### Crystals that contain strontium: elastic constant C33 and volume per atom

The table collects PET-OMat-S results from UPET 0.3.1 for the elastic constant C33 and volume per atom of 14 crystals that contain strontium.

```
crystal             C33 (GPa)  volume per atom (Å³)
SrLuFe2O5 (P4/mmm)      136.6                12.588
BaSrTa2O6 (P4/mmm)      345.3                13.740
Sr2CrAuO4 (P4/mmm)      129.5                15.067
SrTiNi2P2 (R3m)         130.6                17.365
SrGaCuP2 (I-4m2)         97.7                19.482
KSrAl7Ge (P4mm)         100.1                22.496
SrTiNi2Bi2 (R3m)         76.0                23.067
SrAlGaS4 (P4/nbm)       104.6                24.305
SrGaAg2 (R-3m)           56.2                25.190
Sr2AgAuAs2 (P-6m2)       62.3                25.527
SrHfBiSb5 (P4/mmm)       72.7                27.954
Sr2PH (P3m1)             36.3                29.930
BaSrMg4 (P6_3mc)         39.7                32.411
Sr2SbCl (P3m1)           37.8                40.623
```

A larger volume per atom largely goes together with a lower elastic constant C33, though not for every pair of crystals. The tendency does not hold for SrAlGaS4 and SrGaCuP2. With a volume per atom of 24.305 Å³, SrAlGaS4 exceeds SrGaCuP2 (19.482 Å³) in this respect, but its elastic constant C33 of 104.6 GPa is higher than that of SrGaCuP2, which is 97.7 GPa. SrHfBiSb5 and SrGaAg2 form a further counterexample. Although SrHfBiSb5 has the larger volume per atom (27.954 Å³ versus 25.190 Å³), it has a higher elastic constant C33, with 72.7 GPa against 56.2 GPa for SrGaAg2. Crystals that contain oxygen, 3 in number, reach a mean elastic constant C33 of 203.8 GPa, while the others reach 74.0 GPa.